Calculations with r2SCAN+D3(BJ) in VASP 6.6.1 were carried out for 9 crystals of three elements, and the resulting formation energy and minimum direct gap are tabulated below. The mean atomic mass column follows directly from the formula, not from the calculations.

| crystal | mean atomic mass (u) | formation energy (eV/atom) | minimum direct gap (eV) |
|---|---|---|---|
| In5BiTe9 (Cm) | 128.77 | -0.360 | 0.66 |
| Hf2Se3S (P-3m1) | 104.33 | -1.644 | 1.00 |
| Hf4Se3S5 (Cm) | 92.60 | -1.769 | 1.14 |
| W2SeS3 (P-6m2) | 90.47 | -0.880 | 1.14 |
| Al3Sb2As (I-4m2) | 66.56 | -0.311 | 1.32 |
| MgSn5O6 (Pmm2) | 59.49 | -1.604 | 1.82 |
| NbPS4 (Cm) | 42.02 | -0.635 | 0.85 |
| GaAlP2 (Cm) | 39.66 | -0.612 | 2.12 |
| TeH8C13 (P2/c) | 13.26 | 0.043 | 2.40 |

The minimum direct gap ranges from 0.66 eV for In5BiTe9 to 2.40 eV for TeH8C13. A tendency is seen for the minimum direct gap to be smaller in crystals whose mean atomic mass is higher. Hf4Se3S5 does not follow this tendency. Compared with NbPS4, it has the higher mean atomic mass (92.60 u against 42.02 u), but the larger minimum direct gap (1.14 eV against 0.85 eV). A mean minimum direct gap of 1.03 eV is found for the 4 crystals that contain sulfur, compared with 1.66 eV for the rest.